This table holds calculated values of the density of states near the Fermi level, density and lattice parameter a for 16 crystals of space group P3m1 that contain nitrogen. The calculations were done in the unnamed code at the HSE06 level.

| crystal | DOS within 0.2 eV of the Fermi level (states/eV per atom) | density (g/cm³) | a (Å) |
|---|---|---|---|
| VW3CN3 | 0.4 | 14.0 | 2.8387 |
| TaWN2 | 0.6 | 13.3 | 3.0530 |
| Ta3VCN3 | 0.3 | 13.1 | 2.9128 |
| Ta2Nb2CN | 0.3 | 11.7 | 3.1035 |
| Ta2V2CN | 0.3 | 11.3 | 2.9937 |
| Zr2Ta2CN | 0.5 | 10.6 | 3.1713 |
| ZrNb2WN4 | 0.3 | 10.1 | 2.9594 |
| ZrTaNb2N4 | 0.2 | 9.9 | 2.9926 |
| ZrHfNb2N4 | 0.2 | 9.6 | 3.0533 |
| TiRu2MoN4 | 0.4 | 8.4 | 2.8971 |
| TiNb2MoN4 | 0.3 | 7.9 | 2.8839 |
| ZrNb2VN4 | 0.2 | 7.8 | 2.9517 |
| Nb3VCN3 | 0.3 | 7.8 | 2.9143 |
| TiV2MoN4 | 0.4 | 7.0 | 2.7759 |
| NbAlN2 | 0.4 | 5.2 | 3.1368 |
| AlGa3As3N | 0.0 | 5.0 | 3.8253 |

The lattice parameter a ranges from 2.7759 Å for TiV2MoN4 up to 3.8253 Å for AlGa3As3N. Knowing the density of states near the Fermi level of a crystal here tells us little about its lattice parameter a. The mean lattice parameter a is 2.8523 Å among the 3 crystals that contain molybdenum and 3.0697 Å among the rest.